Table of density of states near the Fermi level and defect formation energy: point defects in crystals that contain silicon

The following 7 point defects in crystals that contain silicon were calculated with LDA in VASP, and the table reports their density of states near the Fermi level and defect formation energy.

| crystal | crystal structure | defect | DOS within 0.4 eV of the Fermi level (states/eV per atom) | defect formation energy (eV) |
|---|---|---|---|---|
| Hf2Si | I4/mcm | Hf vacancy, cell of 23 atoms | 0.7 | 3.4 |
| Hf3Ni2Si3 | Cmcm | Hf interstitial, cell of 49 atoms | 0.5 | 4.2 |
| Y2Ti2SiGe | P4mm | Ti-on-Y antisite (next to 1 Ge, 4 Si and 4 Ti), cell of 24 atoms | 1.0 | 0.7 |
| VPt2Si3 | Pmc2_1 | V-on-Si antisite (9-fold site), cell of 24 atoms | 0.4 | 1.5 |
| MnFeCoSi | F-43m | Mn-on-Co antisite, cell of 32 atoms | 1.1 | 0.0 |
| SiGe7Sn4 | P3m1 | Sn-on-Ge antisite (site 1 of 7), cell of 36 atoms | 0.2 | 0.3 |
| CoPd2RuSi8 | P2/m | Si vacancy (next to 2 Co, 1 Pd, 1 Ru and 6 Si), cell of 23 atoms | 0.4 | 2.2 |

No clear relation between the defect formation energy and the density of states near the Fermi level is apparent in this table. The defect formation energy is highest for the Hf interstitial in Hf3Ni2Si3 and lowest for the Mn-on-Co antisite in MnFeCoSi, with values of 4.2 eV and 0.0 eV respectively. Each defect is neutral, and its energy is stated for atoms exchanged with the pure elements.